**Calculated minimum optical phonon frequencies of crystals that contain gold**

The following table summarizes the minimum optical phonon frequencies of 12 crystals that contain gold, as calculated with SIESTA 5.4.2 at the PBE level. Unlike the other columns, the mean atomic mass is determined by the composition alone and was not calculated.

```
crystal        structure  min. optical phonon at Γ (cm⁻¹)  mean atomic mass (u)
LuYAu2Bi4           P4mm                            29.95                 186.7
Ni2AuSn          Heusler                           117.65                 108.3
TiAu2             I4/mmm                           122.67                 147.3
SrAuBi          P6_3/mmc                           -36.52                 164.5
MnAuSi      half-Heusler                           190.31                  93.3
Au2BrCl           P4/mmm                          -106.49                 127.3
InNiAu2             Pmmm                            60.66                 141.9
GaAuO2              P3m1                           -97.59                  74.7
Mg2ZnAu3            R-3m                           -53.18                 117.5
La2MgAu2Sn          P3m1                            39.06                 135.8
GaAuSe2              R3m                            34.09                 106.2
LiAuSi2B2          P-3m1                           -95.52                  46.9
```

Within this set, the mean atomic mass and the minimum optical phonon frequency appear to be unrelated. The lowest minimum optical phonon frequency is obtained for Au2BrCl, with -106.49 cm⁻¹, and the highest for MnAuSi, with 190.31 cm⁻¹. Negative entries in the phonon frequency table are to be read as imaginary frequencies. Where they occur, the structure is not stable in this form.